The table lists 10 films with (110) faces. For each, the work function and density of states near the Fermi level come from LDA calculations run in GPAW 26.7.0. The geometries come from a prior relaxation with PBE.

| crystal | crystal structure | film | work function (eV) | DOS within 0.2 eV of the Fermi level (states/eV per atom) |
|---|---|---|---|---|
| NaBi(110) | – | 7 Å, Na at the surface | 4.01 | 0.92 |
| Sn(110) | I4_1/amd | 8.4 Å | 4.60 | 0.72 |
| TaW(110) | CsCl type | 9.2 Å | 4.98 | 0.84 |
| FeRu(110) | – | 8 Å, Ru at the surface | 5.55 | 1.39 |
| Ir(110) | fcc | 6.8 Å | 5.11 | 1.58 |
| HfNbC2(110) | P4/mmm | 4.6 Å | 3.54 | 0.33 |
| TiC(110) | rock salt | 6.1 Å | 3.98 | 0.24 |
| Nb(110) | bcc | 4.7 Å | 4.67 | 1.40 |
| FeCo(110) | CsCl type | 4.0 Å | 3.97 | 0.69 |
| LiAg2Ge(110) | Heusler | 11.4 Å | 4.52 | 0.21 |

Crystals with a larger work function mostly have a higher density of states near the Fermi level as well, though not without exceptions. Not every pair follows the tendency. LiAg2Ge(110) has a larger work function than FeCo(110) (4.52 eV against 3.97 eV), yet its density of states near the Fermi level of 0.21 states/eV per atom is lower than the 0.69 states/eV per atom of FeCo(110). Sn(110) and Nb(110) show that a similar work function need not mean a similar density of states near the Fermi level: 4.60 eV and 4.67 eV, but 0.72 states/eV per atom and 1.40 states/eV per atom. The density of states near the Fermi level ranges from 0.21 states/eV per atom for LiAg2Ge(110) to 1.58 states/eV per atom for Ir(110).